Calculated density and band gap of crystals that contain cadmium

For 8 crystals that contain cadmium we give the density and band gap. All values were computed with LDA using the unnamed code.

| crystal | structure | density (g/cm³) | band gap (eV) |
|---|---|---|---|
| SrCdSiS4 | Ama2 | 3.8 | 2.63 |
| CdGeAs2 | chalcopyrite | 5.7 | 0.11 |
| In2CdO4 | spinel | 7.2 | 1.07 |
| CdTe | rock salt | 7.6 | 0.00 |
| CdAg | CsCl type | 10.5 | 0.00 |
| CdPd | P4/mmm | 11.4 | 0.00 |
| CdAu | CsCl type | 14.6 | 0.00 |
| CdPt | P4/mmm | 15.8 | 0.00 |

The extremes of density are CdPt with 15.8 g/cm³ and SrCdSiS4 with 3.8 g/cm³. The band gap tends to fall as the density rises. The tendency does not hold for In2CdO4 and CdGeAs2. Although In2CdO4 has the higher density of the two (7.2 g/cm³, 5.7 g/cm³), its band gap of 1.07 eV is larger than the 0.11 eV of CdGeAs2.

As is usual for LDA, the volumes are likely to be slightly smaller than measured, giving densities slightly too high.